# Results for crystals of space group P-62m that contain palladium: lattice parameter c, volume per atom and formation energy

The following table holds calculated lattice parameter c, volume per atom and formation energy for 7 crystals of space group P-62m that contain palladium. The calculations used HSE06 and were run in the unnamed code.

| crystal | c (Å) | volume per atom (Å³) | formation energy (eV/atom) |
|---|---|---|---|
| Al2Pd | 3.0070 | 15.06 | -0.70 |
| Zr3Al3PdRh2 | 3.3926 | 17.19 | -1.01 |
| Zr3Al3PdIr2 | 3.3998 | 17.28 | -1.05 |
| Pd2Si | 3.4645 | 13.98 | -0.87 |
| Zr3Al3Cu2Pd | 4.0627 | 16.94 | -0.63 |
| Zr3Al3Ag2Pd | 4.1638 | 18.30 | -0.50 |
| Pd5Mo | 4.4334 | 14.73 | -0.08 |

Of the crystals in the table, Pd5Mo has the largest lattice parameter c, 4.4334 Å, and Al2Pd the smallest lattice parameter c, 3.0070 Å. A larger lattice parameter c is, for the most part, accompanied by a higher formation energy. Zr3Al3PdIr2 and Al2Pd go against this tendency: Zr3Al3PdIr2 has the larger lattice parameter c of the two (3.3998 Å against 3.0070 Å), yet its formation energy, -1.05 eV/atom, is lower than that of Al2Pd, -0.70 eV/atom. Some of these crystals exist only on paper, and calculations of this kind do not reveal which of them can be made.